Density, formation energy and volume per atom of crystals that contain vanadium

To get a feel for how such data can be read, we start from a table of 9 crystals that contain vanadium. Their density, formation energy and volume per atom were calculated with PBEsol in GPAW.

```
crystal           density (g/cm³)  formation energy (eV/atom)  volume per atom (Å³)
NbV2B6 (R-3m)               5.816                     -0.7542                 8.238
VBe2 (P6_3/mmc)             3.985                     -0.2135                 9.579
VAlO4 (P-42_1m)             4.069                     -2.4538                 9.652
TiV3O8 (P2/m)               4.582                     -2.5365                 9.925
Hf2TiVO8 (Cm)               6.153                     -3.0513                13.130
NbV4Si3 (I4/mcm)            5.877                     -0.5673                13.453
V4MoAs4C (P3m1)             7.455                     -0.3586                13.619
VGe2B (R3m)                 6.276                      0.1682                13.694
TiV3Mo8 (P-4m2)             8.430                      0.2698                15.894
```

If we sort the table by volume per atom, TiV3Mo8 comes out on top with 15.894 Å³, and NbV2B6 sits at the bottom with 8.238 Å³. The density and the volume per atom generally go up together here: where the density is higher, the volume per atom is usually larger too. Not every pair follows the trend, however. NbV2B6 has a higher density than VAlO4, with 5.816 g/cm³ compared with 4.069 g/cm³, but its volume per atom of 8.238 Å³ is smaller than the 9.652 Å³ of VAlO4. The density of a crystal is its mean atomic mass divided by its volume per atom. If the mass is given in u and the volume in Å³, multiplying the result by 1.6605 gives the density in g/cm³. Looking only at the density, we could hardly tell NbV2B6 (5.816 g/cm³) from NbV4Si3 (5.877 g/cm³). Their volume per atom, on the other hand, is clearly different, with 8.238 Å³ and 13.453 Å³.